## Crystals that contain iridium: calculated Fermi velocity and maximum atomic spin moment

We report the Fermi velocity and maximum atomic spin moment of 8 crystals that contain iridium, calculated at the LDA level with VASP.

```
crystal   structure  mean Fermi velocity (×10⁵ m/s)  max. spin moment of an atom (μB)
FeCoIrSi      F-43m                           1.944                              2.49
AlCoCuIr       P3m1                           2.182                              0.55
TiFeIrRe       P4mm                           2.347                              0.96
CoNiCuIr       P3m1                           2.484                              1.61
IrRu      CsCl type                           2.766                              0.00
CoCuAgIr       P3m1                           2.925                              1.49
CoCuRhIr       P3m1                           3.005                              1.58
FeNiPtIr       P2/m                           3.261                              2.48
```

For the crystals listed, knowledge of the maximum atomic spin moment gives little indication of the Fermi velocity. The mean maximum atomic spin moment is 1.98 μB for the 3 crystals that contain iron and 1.05 μB for all others.